**Crystals of three elements, with calculated formation energy and volume per atom**

This page collects calculated values of formation energy and volume per atom for 15 crystals of three elements. All calculations were carried out in VASP 6.6.1 with PBE.

```
crystal,structure,formation energy (eV/atom),volume per atom (Å³)
K3SbS4,R3c,-0.891,30.65
Al3Ga2As5,R3m,-0.430,23.62
YNb6Sn6,P6/mmm,-0.316,21.52
HfInFe,P2_1/m,-0.051,18.06
Al4CuRu,P4/mmm,-0.286,16.84
Ca5Ni17Ge8,Amm2,-0.434,15.16
DyFe9Pb2,P4/mbm,0.162,15.15
ScMnCr,Amm2,-0.012,14.38
PdRuSi2,P2_1/m,-0.599,14.26
CoPtSi2,P2_1/m,-0.646,13.51
CaRh2O4,spinel,-1.408,12.78
HfGe3F10,Pmmm,-2.435,12.47
Zn4CuO5,R3m,-1.213,12.26
Ti2CN,R-3m,-1.348,9.88
Mg3B2O6,Pnnm,-2.674,9.55
```

- In general, the formation energy rises with the volume per atom, though not in every case.
- The trend does not hold for K3SbS4 and ScMnCr. Although the volume per atom of K3SbS4 is larger (30.65 Å³ compared with 14.38 Å³), its formation energy of -0.891 eV/atom is lower than the -0.012 eV/atom of ScMnCr.
- A second departure is seen for Al3Ga2As5 relative to DyFe9Pb2: the volume per atom of Al3Ga2As5 is larger, 23.62 Å³ versus 15.15 Å³, whereas its formation energy is lower, -0.430 eV/atom versus 0.162 eV/atom.
- The largest volume per atom in the table belongs to K3SbS4 (30.65 Å³), and the smallest to Mg3B2O6 (9.55 Å³).
- For HfGe3F10 the volume per atom is 12.47 Å³ and the formation energy -2.435 eV/atom. For Zn4CuO5 the values are 12.26 Å³ and -1.213 eV/atom, so only the formation energy differs appreciably.